For 8 crystals that contain tantalum I calculated the elastic constant C44, elastic constant C12 and density with PBEsol, using VASP 6.6.1. The results are in the table.

```
crystal                    C44 (GPa)  C12 (GPa)  density (g/cm³)
MgTaO3 (cubic perovskite)         13        102              6.7
TaGa3 (Cu3Au type)                42        131             10.3
CsLaTa2O6 (Fm-3m)                 67        112              9.0
Ta2WMo3 (P4/mmm)                 100        166             14.3
Ta2Al3Ni (R-3m)                  125         83              9.6
TaMo3C4 (Pm-3m)                  144        163             10.3
TiTaWC3 (I4mm)                   173        268             12.0
Ta5NbN6 (P-62m)                  203        229             13.3
```

Of all the crystals in the table, Ta2WMo3 came out with the highest density, 14.3 g/cm³, while MgTaO3 came out with the lowest density, 6.7 g/cm³. Crystals with a higher density mostly had a higher elastic constant C12 as well. This did not hold for Ta2WMo3 compared with TiTaWC3. With a higher density of 14.3 g/cm³ against 12.0 g/cm³, Ta2WMo3 still had a lower elastic constant C12, 166 GPa against 268 GPa.